The table below lists the gap between filled and empty levels and maximum shift of a host atom of 9 point defects in crystals that contain germanium, all calculated with r2SCAN in VASP.

\begin{tabular}{lrrrr}
\hline
crystal & crystal structure & defect & gap between filled and empty levels (eV) & max. shift of a host atom (Å) \\
\hline
Si2Ge3SnN8 & Pm & N vacancy (site 4 of 8), cell of 27 atoms & 0.00 & 0.858 \\
Si5GeN8 & I-4 & N interstitial, cell of 29 atoms & 0.91 & 0.834 \\
GeC & – & C-on-Ge antisite, sheet, cell of 32 atoms & 1.88 & 0.355 \\
Si3GeO8 & Cmmm & Li interstitial, cell of 25 atoms & 0.00 & 0.160 \\
Ge2SiN4 & I-42d & Ge-on-Si antisite, cell of 28 atoms & 3.04 & 0.094 \\
Si6Ge5C & Cm & He interstitial, cell of 37 atoms & 0.44 & 0.067 \\
Si7GeSn2 & Imm2 & Ge-on-Si antisite (site 4 of 7), cell of 30 atoms & 0.07 & 0.040 \\
SiGe4 & C2/m & Ge-on-Si antisite, cell of 30 atoms & 0.63 & 0.040 \\
SiGe & Cm & Ge-on-Si antisite (site 1 of 5), cell of 30 atoms & 0.73 & 0.040 \\
\hline
\end{tabular}

No clear trend links the maximum shift of a host atom to the gap between filled and empty levels in this set of results.